The following table contains calculated values of linear thermal expansion coefficient at 300 K, density, Grüneisen parameter and transverse speed of sound for 9 crystals that contain osmium. The calculations were carried out in VASP 6.6.1 with PBEsol.

```
crystal	structure	linear thermal expansion at 300 K (×10⁻⁶/K)	density (g/cm³)	Grüneisen parameter at 300 K	transverse speed of sound (km/s)
OsS2	Pa-3	5	9.576	1.532	3.94
OsSe2	Pa-3	6	11.016	1.550	3.23
Al2Os	I4/mmm	7	9.808	1.688	3.91
TiOs	CsCl type	6	13.788	1.720	3.22
ZrTi2Os3	P-3m1	6	13.691	1.721	2.99
Al4Ni3Os	Im-3m	10	8.029	1.903	3.27
Al2RuOs	P4/mmm	8	10.764	1.918	3.35
AlOs	CsCl type	7	13.427	1.976	3.11
Ru3OsSi4	Im-3m	8	10.118	2.216	3.50
```

The transverse speed of sound ranges from 2.99 km/s for ZrTi2Os3 to 3.94 km/s for OsS2. In general, the density tends to be lower where the transverse speed of sound is higher. This is a tendency, not a strict rule. The trend does not hold everywhere. Compared with Al4Ni3Os, Al2Os has a higher transverse speed of sound (3.91 km/s against 3.27 km/s), but its density is higher (9.808 g/cm³ against 8.029 g/cm³).